**Computed maximum atomic spin moment and gap between filled and empty levels for a set of point defects in crystals that contain magnesium**

For each of 6 point defects in crystals that contain magnesium, the table gives the maximum atomic spin moment and gap between filled and empty levels as calculated with LDA+U in SIESTA. All calculations use structures previously relaxed with r2SCAN.

```
crystal  crystal structure                        defect  max. spin moment of an atom (μB)  gap between filled and empty levels (eV)
MgMnO2                C2/m    Cr-doped, cell of 32 atoms                               4.6                                      0.78
MgCrF6                 R-3    In-doped, cell of 32 atoms                               1.8                                      0.00
MgO              rock salt    Ni-doped, cell of 54 atoms                               1.6                                      3.47
MgCuO3                 R-3  Mg vacancy, cell of 39 atoms                               0.8                                      0.00
MgWO4                 P2/c    Cu-doped, cell of 24 atoms                               0.7                                      1.22
Mg3ZnO4               C2/m    Au-doped, cell of 32 atoms                               0.5                                      0.23
```

The data show no systematic dependence of gap between filled and empty levels on maximum atomic spin moment.